## Point defects in crystals that contain oxygen and their calculated change in volume per atom and distance to the site's neighbours

The table below lists the change in volume per atom and distance to the site's neighbours of 8 point defects in crystals that contain oxygen. All values were calculated with r2SCAN+rVV10+SOC in the unnamed plane-wave code.

```
crystal  crystal structure                      defect  change in volume (%)  mean distance to neighbours (Å)
ZnO            zinc blende                    12.5% Pb                 8.038                             2.25
GaAgO2                R-3m  Pb-doped, cell of 52 atoms                 3.006                             2.20
RuO2                rutile                    6.25% Cd                 1.666                             2.16
SnO                 P4/nmm  Pb-doped, cell of 32 atoms                 1.096                             2.36
NbAlO4                C2/m                    16.7% Ga                 0.966                             1.97
TiO2              I4_1/amd                      10% Pd                 0.463                             1.98
PbO                 P6_3mc  Sb-doped, cell of 32 atoms                -1.231                             2.07
PbO2                  Pa-3                    6.25% Ge                -2.502                             1.94
```

At the two ends of the range in change in volume per atom are ZnO with 12.5% Pb, with 8.038 %, and PbO2 with 6.25% Ge, with -2.502 %. Looking down the table, one sees that the distance to the site's neighbours mostly follows the change in volume per atom: crystals with a larger change in volume per atom usually have a larger distance to the site's neighbours. A comparison of Pb-doped GaAgO2 with Pb-doped SnO runs against this tendency: Pb-doped GaAgO2 has a larger change in volume per atom (3.006 % against 1.096 %), and yet its distance to the site's neighbours, 2.20 Å, is smaller than the 2.36 Å of Pb-doped SnO.